Below are band gaps of 12 crystals of three elements. The values come from HSE06 calculations run in the unnamed plane-wave code. The mean atomic mass column comes from the chemical formula, not from the calculations.

| crystal | structure | band gap (eV) | mean atomic mass (u) |
|---|---|---|---|
| NH4I | P4/nmm | 4.68 | 24 |
| Mg2NCl | R-3m | 3.66 | 25 |
| Li2BrF | P4/mmm | 6.79 | 28 |
| GaAlN2 | P3m1 | 4.24 | 31 |
| CdAl2O4 | spinel | 4.54 | 33 |
| Al2GaP3 | I-4m2 | 2.27 | 36 |
| GaAlP2 | P-4m2 | 2.30 | 40 |
| Al4SbP3 | P-4m2 | 1.30 | 40 |
| Ga3BAs4 | Amm2 | 0.91 | 65 |
| CsPbCl3 | cubic perovskite | 2.78 | 89 |
| NaSrI3 | cubic perovskite | 3.34 | 98 |
| BiTeBr | P3m1 | 1.83 | 139 |

Li2BrF has the largest band gap, 6.79 eV. Ga3BAs4 has the smallest, 0.91 eV. In most pairs of crystals, the one with the higher mean atomic mass has the smaller band gap. Compare NaSrI3 and Al4SbP3: mean atomic mass is 98 u and 40 u, band gap is 3.34 eV and 1.30 eV. So NaSrI3 has the higher mean atomic mass but the larger band gap. For the 3 crystals that contain phosphorus, the mean band gap comes to 1.96 eV. The other crystals give 3.64 eV.